Calculated lattice parameter a and density of crystals of the WC type

For this report, the lattice parameter a and density of 6 crystals of the WC type were calculated with SCAN using VASP, and the results are collected in the following table. The column for mean atomic mass follows from the formula alone and is therefore not a calculated result.

| crystal | mean atomic mass (u) | a (Å) | density (g/cm³) |
|---|---|---|---|
| TiAl | 37.4 | 2.89 | 3.758 |
| AlAg | 67.4 | 2.94 | 6.916 |
| FeRu | 78.5 | 2.59 | 11.268 |
| HfTi | 113.2 | 3.07 | 9.642 |
| HfCu | 121.0 | 3.00 | 11.948 |
| HfTe | 153.0 | 3.71 | 11.132 |

The mean atomic mass and the lattice parameter a appear to be linked, since a higher mean atomic mass generally comes with a larger lattice parameter a in this set. One exception can be seen when comparing FeRu with TiAl. Although FeRu has the higher mean atomic mass (78.5 u against 37.4 u), its lattice parameter a of 2.59 Å is smaller than that of TiAl, which is 2.89 Å.